# Point defects in crystals that contain oxygen: maximum gap near the Fermi level, maximum atomic spin moment and substitution energy

Using the unnamed code with HSE06, we computed the maximum gap near the Fermi level, maximum atomic spin moment and substitution energy of 7 point defects in crystals that contain oxygen. The results are listed in the table.

| crystal | crystal structure | defect | max. gap near the Fermi level (eV) | max. spin moment of an atom (μB) | substitution energy (eV) |
|---|---|---|---|---|---|
| Bi2SeO2 | I4/mmm | Mo-doped, cell of 25 atoms | 0.847 | 1.8 | 0.4 |
| Ni2SiO4 | spinel | Pt-doped, cell of 28 atoms | 2.333 | 1.8 | 5.0 |
| PbTiO3 | P4mm | Sc-doped, cell of 40 atoms | 2.451 | 0.3 | −3.9 |
| In2O3 | R-3c | Cu-doped, cell of 30 atoms | 2.487 | 1.1 | 4.0 |
| GeO2 | P4_12_12 | P-doped, cell of 24 atoms | 2.729 | 0.5 | 4.4 |
| ZrO2 | P2_1/c | Mn-doped, cell of 24 atoms | 3.326 | 2.8 | 7.0 |
| SiO2 | P3_221 | Be-doped, cell of 27 atoms | 4.768 | 0.4 | 6.9 |

Crystals with a larger maximum gap near the Fermi level tended to have a higher substitution energy as well. An exception to this was Cu-doped In2O3: its maximum gap near the Fermi level (2.487 eV) was larger than that of Pt-doped Ni2SiO4 (2.333 eV), but its substitution energy (4.0 eV) was lower than that of Pt-doped Ni2SiO4 (5.0 eV). Be-doped SiO2 came out with the largest maximum gap near the Fermi level, 4.768 eV, and Mo-doped Bi2SeO2 with the smallest maximum gap near the Fermi level, 0.847 eV. Only neutral defects were considered, with energies given relative to exchanging atoms with the pure elements.